Calculated density of states near the Fermi level and net spin moment per atom for sheets that contain cobalt

The table lists density of states near the Fermi level and net spin moment per atom for 8 sheets that contain cobalt, calculated with rev-vdW-DF2 in VASP.

```
crystal                   form  DOS within 0.2 eV of the Fermi level (states/eV per atom)  net moment per atom (μB)
CoBi2Se4              2 layers                                                       0.35                     0.143
CoSb2Te4              2 layers                                                       0.49                     0.153
CoSnCl6           single layer                                                       0.83                     0.375
CoNiI4            single layer                                                       0.63                     0.485
CoH2O2                3 layers                                                       0.89                     0.600
CoO2       parallel, O over Co                                                       0.82                     0.303
CoI2                  4 layers                                                       0.84                     0.333
CoMoSe2S2         single layer                                                       0.59                     0.154
```

The density of states near the Fermi level is highest for CoH2O2 (0.89 states/eV per atom) and lowest for CoBi2Se4 (0.35 states/eV per atom). In most cases a crystal with a larger net spin moment per atom also has a higher density of states near the Fermi level. CoNiI4 is an exception: its net spin moment per atom is larger than that of CoI2 (0.485 μB against 0.333 μB), yet its density of states near the Fermi level is lower (0.63 states/eV per atom against 0.84 states/eV per atom).